**Calculated change in volume per atom and distance to the site's neighbours of lithium-doped crystals**

For each of the 6 lithium-doped crystals below, the change in volume per atom and distance to the site's neighbours were calculated with MACE-MPA-0, using MACE 0.3.16.

| crystal | crystal structure | defect | change in volume (%) | mean distance to neighbours (Å) |
|---|---|---|---|---|
| AlN | zinc blende | Li-doped, cell of 54 atoms | -0.89 | 2.018 |
| SiC | P3m1 | Li-doped, cell of 70 atoms | 0.81 | 2.095 |
| Cu2ZnSnSe4 | I-42m | Li-doped, cell of 32 atoms | -1.60 | 2.495 |
| Cu5Au2Pd | P4/mmm | Li-doped, cell of 32 atoms | -1.12 | 2.673 |
| Ru | hcp | Li-doped, cell of 36 atoms | -0.40 | 2.705 |
| Sc | hcp | Li-doped, cell of 36 atoms | -0.28 | 3.255 |

The distance to the site's neighbours is largest for Li-doped Sc, at 3.255 Å, and smallest for Li-doped AlN, at 2.018 Å. In this table there is no clear relation between the change in volume per atom and the distance to the site's neighbours.